**Comparing degree of spin polarisation near the Fermi level and formation energy across crystals that contain manganese**

The table below gives the degree of spin polarisation near the Fermi level and formation energy for 12 crystals that contain manganese. All numbers come from r2SCAN+rVV10 calculations run in VASP.

```
crystal	structure	degree of spin polarisation (%)	formation energy (eV/atom)
Mn3Pb	Cu3Au type	69	0.19
MnFe3	Cu3Au type	54	0.13
MnCo3	Cu3Au type	60	0.00
Mn3Sn	Cu3Au type	63	-0.02
Mn3Si	Cu3Au type	50	-0.18
MnNi3	Cu3Au type	32	-0.21
MnGa	P4/mmm	27	-0.24
MnGeTe3	R-3	100	-0.27
MnAl	P4/mmm	47	-0.33
MnPd3	Cu3Au type	34	-0.37
MnTe2	P6_3mc	65	-0.41
MnTeS	P-6m2	84	-0.42
```

- Of all crystals in the table, Mn3Pb has the highest formation energy, at 0.19 eV/atom. MnTeS has the lowest formation energy, at −0.42 eV/atom.
- The degree of spin polarisation near the Fermi level does not show a clear connection to the formation energy here.
- The 3 crystals that contain tellurium have a mean formation energy of −0.37 eV/atom. The other crystals have a mean formation energy of −0.11 eV/atom.